Computed transverse speed of sound, density, maximum zone-centre phonon frequency without LO shift and longitudinal speed of sound for crystals of space group P6_3/mmc

For 15 crystals of space group P6_3/mmc, the transverse speed of sound, density, maximum zone-centre phonon frequency without LO shift and longitudinal speed of sound given in the table were obtained from PET-OMat-S calculations performed with UPET.

| crystal | transverse speed of sound (km/s) | density (g/cm³) | max. phonon at Γ, no LO shift (cm⁻¹) | longitudinal speed of sound (km/s) |
|---|---|---|---|---|
| Sn | 1.848 | 5.4 | 179 | 3.32 |
| MnPtGe | 1.626 | 11.6 | 223 | 3.58 |
| HfCuSn | 2.204 | 10.8 | 204 | 4.08 |
| TiIn3C3 | 2.120 | 6.5 | 683 | 4.55 |
| FeMoSn | 2.000 | 9.5 | 227 | 4.57 |
| YMgGe | 2.995 | 4.7 | 304 | 5.02 |
| CoCu3 | 2.459 | 8.9 | 264 | 5.03 |
| LaZnSi | 3.090 | 5.7 | 316 | 5.07 |
| Nb2Co3Ni | 2.896 | 9.1 | 355 | 5.71 |
| Cr2AlN | 3.491 | 5.5 | 586 | 6.15 |
| Nb2AlN | 3.467 | 6.6 | 608 | 6.61 |
| AlMo4C3 | 3.879 | 7.7 | 638 | 6.90 |
| MgWN2 | 4.401 | 9.9 | 763 | 7.20 |
| MoN | 4.737 | 9.0 | 595 | 8.32 |
| MgVN2 | 5.476 | 4.6 | 737 | 9.31 |

Of all entries, MgVN2 shows the highest longitudinal speed of sound, 9.31 km/s, and Sn the lowest, 3.32 km/s. Across the table, the longitudinal speed of sound generally follows the transverse speed of sound: where the transverse speed of sound is higher, the longitudinal speed of sound is usually higher too. For HfCuSn and FeMoSn the tendency does not hold. With 2.204 km/s, the transverse speed of sound of HfCuSn is higher than the 2.000 km/s of FeMoSn, yet its longitudinal speed of sound, 4.08 km/s, is lower than 4.57 km/s. A mean longitudinal speed of sound of 7.52 km/s is found for the 5 crystals that contain nitrogen, against 4.78 km/s for the remaining crystals.